**Overview of transverse speed of sound, longitudinal speed of sound and elastic constant C33 in crystals that contain gallium**

SevenNet calculations at the SevenNet-0 level provide the transverse speed of sound, longitudinal speed of sound and elastic constant C33 listed here for 14 crystals that contain gallium.

```
crystal        structure  transverse speed of sound (km/s)  longitudinal speed of sound (km/s)  C33 (GPa)
Al2GaN3             P3m1                             4.818                               8.810      390.1
Sc3GaN4             R-3m                             4.540                               8.395      371.0
Al2GaP3             P3m1                             3.210                               6.447      128.9
GaInBi2O6             R3                             2.110                               4.152      121.5
Al2Ga4As3P3        P-4m2                             2.798                               5.317      111.7
Zr6Ga2Pt           P-62m                             1.013                               3.795      110.6
Al3GaCd4As4S4        R3m                             2.049                               4.259      110.4
Ga3SbP2             P3m1                             2.183                               4.340      105.3
AlGa2SbAs2          P3m1                             2.164                               4.168       93.3
Al2Ga5Sb4P3          R3m                             1.936                               3.912       87.6
CaGaAsO           P6_3mc                             2.440                               4.377       79.5
GaIn2Cu3Se6        P-4m2                             1.724                               3.671       66.2
LiGa2             P6/mmm                             1.408                               3.345       47.9
Ga2GeSe            I-42d                             1.548                               3.280       46.7
```

Of all entries, Al2GaN3 has the highest elastic constant C33, at 390.1 GPa, and Ga2GeSe the lowest, at 46.7 GPa. Elastic constant C33 and longitudinal speed of sound tend to rise together here: a higher longitudinal speed of sound mostly comes with a higher elastic constant C33. Not every pair follows this. For CaGaAsO, the longitudinal speed of sound is higher than for Zr6Ga2Pt (4.377 km/s against 3.795 km/s), but the elastic constant C33 is lower (79.5 GPa against 110.6 GPa).

Whether every crystal listed here can actually be made is not settled by these calculations. Some are known only on paper.